# Crystals of space group P-43m: bulk modulus, shear modulus and effective hole mass

The table below lists the bulk modulus, shear modulus and effective hole mass of 13 crystals of space group P-43m, calculated with r2SCAN in VASP 6.6.1.

```
crystal      bulk modulus (GPa)  shear modulus (GPa)  hole mass (mₑ)
Ag4Br3Cl                   33.3                    2            0.71
Mg3CdTe4                   38.4                   14            0.40
Mg4Te3Se                   40.6                   15            0.48
Sr4H3F5                    59.7                   33            4.79
Ga4As3P                    75.9                   50            0.15
Si3P4                      79.4                   63            0.31
Al4P3N                    109.0                   63            0.42
Nb4Co4Si3Ge               205.6                  116            0.56
GaAl3N4                   206.1                  124            0.64
B4AsP3                    163.2                  164            0.26
B4P3N                     195.6                  195            0.27
GaB3N4                    319.5                  246            0.64
B4PN3                     291.6                  276            0.41
```

Sr4H3F5 shows the largest effective hole mass, 4.79 mₑ, whereas Ga4As3P shows the smallest, 0.15 mₑ. The table does not suggest any clear connection between the effective hole mass and the shear modulus.